## Computed band gaps across crystals that contain indium

For 6 crystals that contain indium, I calculated band gaps with MN15 in VASP, and the table collects them. For the structures themselves, a prior relaxation with r2SCAN was used. Mean atomic masses are taken from the formulas rather than calculated.

```
crystal	mean atomic mass (u)	band gap (eV)
AlGaIn4N6 (P3m1)	53.3	2.81
Zn2InCuS4 (I-42m)	54.7	3.61
AlGaIn4P6 (P3m1)	61.8	2.95
GaInAsP (Pmm2)	72.6	2.37
AlGaIn4As6 (P3m1)	83.8	1.82
In5SbAs4 (Imm2)	99.6	0.79
```

The largest band gap in the table belongs to Zn2InCuS4 at 3.61 eV, and the smallest to In5SbAs4 at 0.79 eV. In general, a larger band gap goes with a lower mean atomic mass in this table. An exception shows up with Zn2InCuS4, whose band gap of 3.61 eV is larger than that of AlGaIn4N6 (2.81 eV). Its mean atomic mass, 54.7 u, is nonetheless higher than the 53.3 u of AlGaIn4N6. With only one element changing down its group, AlGaIn4N6 2.81 eV, AlGaIn4P6 2.95 eV, AlGaIn4As6 1.82 eV, the band gap shows no single direction. Keep in mind that some of these crystals exist only on paper, and calculations of this kind cannot tell whether each one can be made.